### Calculated values of mean nearest-neighbour distance, electron affinity and ionisation energy for films that contain gallium

Calculations with PBEsol in GPAW 26.7.0 were carried out for 12 films that contain gallium. The resulting mean nearest-neighbour distance, electron affinity and ionisation energy are summarized in the table.

| crystal | crystal structure | film | mean nearest-neighbour distance (Å) | electron affinity (eV) | ionisation energy (eV) |
|---|---|---|---|---|---|
| LiGaS2(110) | Pna2_1 | 10.1 Å | 2.2660 | 3.392 | 5.238 |
| AlGaInAs3(010) | Cm | 4.1 Å | 2.4428 | 3.705 | 5.337 |
| MgScGa(110) | half-Heusler | 9.0 Å | 2.7340 | 3.832 | 3.930 |
| Ga3Sb2As(11-20) | P3m1 | 4.2 Å | 2.5147 | 3.880 | 4.990 |
| GaInSb2(11-20) | R3m | 8.9 Å | 2.6861 | 3.969 | 4.609 |
| Ga2Se3(0001) | P6_122 | 6.4 Å | 2.3959 | 3.983 | 5.722 |
| AlGa4As5(100) | I-4 | 9.0 Å | 2.5066 | 4.084 | 4.879 |
| Ga3SbAs2(100) | I-4m2 | 10.3 Å | 2.4877 | 4.177 | 4.673 |
| GaIn3Sb2As2(010) | Cm | 11.0 Å | 2.5908 | 4.204 | 4.698 |
| Al4GaAs5(100) | I-4 | 18.0 Å | 2.4718 | 4.352 | 4.989 |
| GaCuSeS(11-20) | P3m1 | 5.8 Å | 2.3114 | 4.553 | 5.247 |
| GaAlAs2(11-20) | R3m | 6.0 Å | 2.4532 | 5.006 | 5.211 |

The largest mean nearest-neighbour distance in the table is found for MgScGa(110) (2.7340 Å), and the smallest mean nearest-neighbour distance for LiGaS2(110) (2.2660 Å). Across the table, a larger mean nearest-neighbour distance mostly coincides with a lower ionisation energy. Counter to the trend, AlGaInAs3(010) shows an ionisation energy of 5.337 eV, which is higher than the 5.238 eV found for LiGaS2(110), even though AlGaInAs3(010) has the larger mean nearest-neighbour distance (2.4428 Å against 2.2660 Å).